Calculated effective electron mass and minimum direct gap of crystals that contain gallium

Here we list 12 crystals that contain gallium together with their effective electron mass and minimum direct gap. The values are results of LDA calculations that we run in FLEUR MaX-R8.1. We take the structures from an earlier relaxation with PBE. Unlike the other values, the mean atomic mass follows directly from the formula.

| crystal | electron mass (mₑ) | mean atomic mass (u) | minimum direct gap (eV) |
|---|---|---|---|
| GaB3P4 (P-43m) | 0.234 | 28.3 | 0.4 |
| GaAlAs2 (P-4m2) | 0.047 | 61.6 | 0.6 |
| YGa2N3 (P-3m1) | 0.271 | 45.1 | 1.2 |
| Y2GaInN4 (I-4m2) | 0.210 | 52.3 | 1.5 |
| GaN (zinc blende) | 0.146 | 41.9 | 1.6 |
| AlGaCu2O4 (P-3m1) | 0.524 | 36.0 | 1.9 |
| ScGa2N3 (P6_3mc) | 0.210 | 37.7 | 2.1 |
| AlGa2N3 (P-3m1) | 0.265 | 34.7 | 2.2 |
| LaYGa2O6 (P4/mmm) | 0.561 | 46.3 | 3.1 |
| ScGaO3 (R32) | 0.418 | 32.5 | 3.6 |
| YGaO3 (R-3c) | 0.498 | 41.3 | 3.6 |
| La2AlGaO6 (R-3) | 1.950 | 47.1 | 4.3 |

At the top of the range for minimum direct gap stands La2AlGaO6 with 4.3 eV. At the bottom stands GaB3P4 with 0.4 eV. The table shows a tendency for minimum direct gap and effective electron mass to rise together. The tendency does not hold for ScGa2N3 and YGa2N3. With 2.1 eV against 1.2 eV, ScGa2N3 has the larger minimum direct gap, yet its effective electron mass (0.210 mₑ) is smaller than that of YGa2N3 (0.271 mₑ). On average, the minimum direct gap comes to 3.3 eV for the 5 crystals that contain oxygen and to 1.4 eV for the rest.